**Volume per atom, shear modulus and bulk modulus of crystals that contain platinum**

This covers 10 crystals that contain platinum. For each one the table gives volume per atom, shear modulus and bulk modulus, calculated with PET-OMat-S+D3(BJ) in UPET.

\begin{tabular}{lrrrr}
\hline
crystal & structure & volume per atom (Å³) & shear modulus (GPa) & bulk modulus (GPa) \\
\hline
TiPtSnSe6 & Cm & 22.066 & 23.97 & 45 \\
Pt3SnS8 & P-3m1 & 18.640 & 39.54 & 58 \\
Hf2InPt2Sb & I-42d & 20.979 & 67.92 & 149 \\
HfPtS4 & C2/m & 20.042 & 27.52 & 47 \\
Pt2Sn2SeS7 & Cm & 20.879 & 22.38 & 38 \\
Zr4HfPtS12 & C2/m & 21.274 & 21.54 & 40 \\
HfPtSe2S2 & Pm & 21.129 & 23.76 & 42 \\
HfPt2Se5S & Cm & 21.370 & 23.48 & 43 \\
Zr2PtS6 & P-31m & 20.913 & 15.22 & 35 \\
TiPtGe & half-Heusler & 17.351 & 49.22 & 160 \\
\hline
\end{tabular}

- There is a rough trend. A higher bulk modulus mostly comes with a higher shear modulus.
- Zr4HfPtS12 and Pt2Sn2SeS7 go against this. Zr4HfPtS12 has the higher bulk modulus of the two (40 GPa against 38 GPa), but its shear modulus is lower: 21.54 GPa against 22.38 GPa.
- Of these crystals, 7 contain sulfur. Their mean bulk modulus is 43 GPa, against 118 GPa for the rest.
- For bulk modulus, TiPtGe is at the top with 160 GPa. Zr2PtS6 is at the bottom with 35 GPa.